The values in the table are the gap between filled and empty levels, defect formation energy, outward shift of the neighbours and maximum shift of a host atom of 8 point defects in crystals that contain zinc, each calculated with PBEsol in VASP.

```
crystal     crystal structure                                                                 defect  gap between filled and empty levels (eV)  defect formation energy (eV)  mean outward shift of neighbours (Å)  max. shift of a host atom (Å)
MgZnGa4O8               F-43m                                           Ga vacancy, cell of 27 atoms                                      0.00                         9.317                                   0.2                           0.22
ScZnGaO4                  R3m                                           Zn vacancy, cell of 27 atoms                                      0.13                         5.987                                   0.2                           0.19
ZnCd2HgS4                P3m1                                    Cd-on-Zn antisite, cell of 32 atoms                                      0.53                         0.167                                   0.1                           0.15
Zn2Al3GaO8                 Cm                             Zn vacancy (site 1 of 2), cell of 27 atoms                                      0.00                         5.758                                   0.1                           0.13
Mg2Zn3SeS4                R3m                       Se-on-S antisite (site 2 of 4), cell of 30 atoms                                      1.81                         0.267                                   0.1                           0.12
Mg4ZnO5                  C2/m                      Zn-on-Mg antisite (site 2 of 2), cell of 30 atoms                                      3.20                         2.865                                   0.0                           0.03
MgZnO2                     C2                      Mg-on-Zn antisite (site 2 of 3), cell of 36 atoms                                      1.96                        -2.383                                   0.0                           0.02
ZnTe                    I-4m2  Zn vacancy, +1.5% biaxial strain in the (001) plane, cell of 31 atoms                                      0.00                         2.283                                  -0.2                           0.18
```

Where the gap between filled and empty levels was larger, the maximum shift of a host atom was usually smaller. A counterexample came from the Zn vacancy in ScZnGaO4 and the Zn vacancy in Zn2Al3GaO8: with 0.13 eV the gap between filled and empty levels of the Zn vacancy in ScZnGaO4 was larger than the 0.00 eV of the Zn vacancy in Zn2Al3GaO8, but its maximum shift of a host atom of 0.19 Å was larger than 0.13 Å. The mean gap between filled and empty levels was 1.74 eV for the 4 crystals that contain magnesium and 0.17 eV for the remainder.